## Computed maximum atomic spin moment and maximum gap near the Fermi level for point defects in crystals that contain yttrium

Using CP2K 2026.2 with PBE, the maximum atomic spin moment and maximum gap near the Fermi level were computed for 9 point defects in crystals that contain yttrium. The table below summarises the results. Prior to these calculations, r2SCAN had been used to relax the crystal structures.

```json
[
  {"crystal": "LuYTa2O8", "crystal structure": "C2", "defect": "12.5% N", "max. spin moment of an atom (μB)": 0.78, "max. gap near the Fermi level (eV)": 2.7},
  {"crystal": "YTaO4", "crystal structure": "P2/c", "defect": "12.5% N", "max. spin moment of an atom (μB)": 0.73, "max. gap near the Fermi level (eV)": 2.4},
  {"crystal": "YScAl4N6", "crystal structure": "Cm", "defect": "C-doped, cell of 36 atoms", "max. spin moment of an atom (μB)": 0.67, "max. gap near the Fermi level (eV)": 1.5},
  {"crystal": "Y2O3", "crystal structure": "R-3c", "defect": "H interstitial, cell of 31 atoms", "max. spin moment of an atom (μB)": 0.61, "max. gap near the Fermi level (eV)": 2.3},
  {"crystal": "YNbO4", "crystal structure": "P2/c", "defect": "Y vacancy, cell of 23 atoms", "max. spin moment of an atom (μB)": 0.57, "max. gap near the Fermi level (eV)": 2.4},
  {"crystal": "YScSiO5", "crystal structure": "C2", "defect": "Cl-doped, cell of 32 atoms", "max. spin moment of an atom (μB)": 0.49, "max. gap near the Fermi level (eV)": 4.0},
  {"crystal": "Y2ScInN4", "crystal structure": "Cm", "defect": "25% Ba", "max. spin moment of an atom (μB)": 0.40, "max. gap near the Fermi level (eV)": 0.8},
  {"crystal": "LaYNb2O8", "crystal structure": "C2", "defect": "Nb vacancy (site 2 of 2), cell of 23 atoms", "max. spin moment of an atom (μB)": 0.40, "max. gap near the Fermi level (eV)": 2.4},
  {"crystal": "YAlO3", "crystal structure": "R32", "defect": "Zn-doped, cell of 40 atoms", "max. spin moment of an atom (μB)": 0.13, "max. gap near the Fermi level (eV)": 4.1}
]
```

The maximum atomic spin moment and the maximum gap near the Fermi level did not appear to be related in any clear way for these crystals. Of the crystals in the table, LuYTa2O8 with 12.5% N had the largest maximum atomic spin moment, at 0.78 μB, and Zn-doped YAlO3 the smallest, at 0.13 μB.